# The Fermi velocity and net spin moment per atom of crystals of two elements

The calculations cover 9 crystals of two elements. They were run with LDA in GPAW. The table collects the resulting Fermi velocity and net spin moment per atom. Before these calculations, all structures had been relaxed with PBEsol.

<table>
<tr><th>crystal</th><th>mean Fermi velocity (×10⁵ m/s)</th><th>net moment per atom (μB)</th></tr>
<tr><td>TiCo (CsCl type)</td><td>3.175</td><td>0.0</td></tr>
<tr><td>Ni2Pd (CdI2 type)</td><td>2.504</td><td>0.5</td></tr>
<tr><td>Ni3Pd (Imm2)</td><td>1.927</td><td>0.6</td></tr>
<tr><td>Fe3Ni (I4/mmm)</td><td>2.466</td><td>0.8</td></tr>
<tr><td>MnSn2 (P4/mmm)</td><td>4.478</td><td>0.9</td></tr>
<tr><td>Co3Pt (Cu3Au type)</td><td>3.203</td><td>1.3</td></tr>
<tr><td>FeNi (CsCl type)</td><td>2.464</td><td>1.7</td></tr>
<tr><td>FeCo3 (Cu3Au type)</td><td>2.576</td><td>1.7</td></tr>
<tr><td>MnCo (CsCl type)</td><td>2.691</td><td>2.0</td></tr>
</table>

The net spin moment per atom does not follow the Fermi velocity in any clear way. Neither rises nor falls with the other.